### Computed band gaps, crystals of three elements

Given: the band gaps of 11 crystals of three elements, as calculated with HSE06@PBE in GPAW. Structures: relaxed with LDA before the calculations reported here. Only the mean atomic mass is taken from the formula. The calculations do not supply it.

| crystal | mean atomic mass (u) | band gap (eV) |
|---|---|---|
| WPbO4 (I4_1/a) | 75.84 | 4.1 |
| Mg2ZnO3 (P6_3mc) | 27.00 | 4.0 |
| AlAgO2 (R-3m) | 41.71 | 2.5 |
| Pb2TeSe (R-3m) | 155.24 | 0.7 |
| ZnCdTe2 (R3m) | 108.25 | 1.7 |
| Li2HfO3 (C2/m) | 40.06 | 6.0 |
| Ge5Te4S (Cm) | 90.56 | 0.6 |
| MgSiP2 (Pna2_1) | 28.58 | 2.5 |
| MgZn2S3 (Cc) | 41.87 | 3.9 |
| CaSnO3 (Pnma) | 41.36 | 4.4 |
| Si5GeN8 (Pm) | 23.22 | 5.7 |

The band gap ranges from 0.6 eV for Ge5Te4S to 6.0 eV for Li2HfO3. Crystals with a higher mean atomic mass mostly have a smaller band gap.

WPbO4 and MgSiP2 go against it. Although the mean atomic mass of WPbO4 (75.84 u) is higher than that of MgSiP2 (28.58 u), its band gap (4.1 eV) is larger than the 2.5 eV of MgSiP2. Another exception follows from Li2HfO3 and Mg2ZnO3. Although Li2HfO3 has a higher mean atomic mass (40.06 u, against 27.00 u for Mg2ZnO3), its band gap is larger: 6.0 eV against 4.0 eV. The 3 crystals that contain tellurium have a mean band gap of 1.0 eV, the others one of 4.1 eV.